### Net spin moment per atom and density across crystals of two elements

This table covers 7 crystals of two elements and gives net spin moment per atom and density for each. The values come from PBEsol calculations run in VASP.

| crystal | structure | net moment per atom (μB) | density (g/cm³) |
|---|---|---|---|
| MnTe | Cmcm | 0.000 | 7.13 |
| ZrCu | CsCl type | 0.000 | 7.65 |
| ZrMn2 | P6_3/mmc | 0.330 | 8.07 |
| Fe5Ni3 | C2 | 1.766 | 8.67 |
| TiAg3 | Cu3Au type | 0.519 | 9.08 |
| CoCu | P4/mmm | 0.824 | 9.33 |
| CuRu3 | Cu3Au type | 0.354 | 11.68 |

Density and net spin moment per atom go together, as a rule. A higher density mostly comes with a larger net spin moment per atom. CuRu3 and Fe5Ni3 go against this. CuRu3 has the higher density (11.68 g/cm³ against 8.67 g/cm³) but the smaller net spin moment per atom (0.354 μB against 1.766 μB).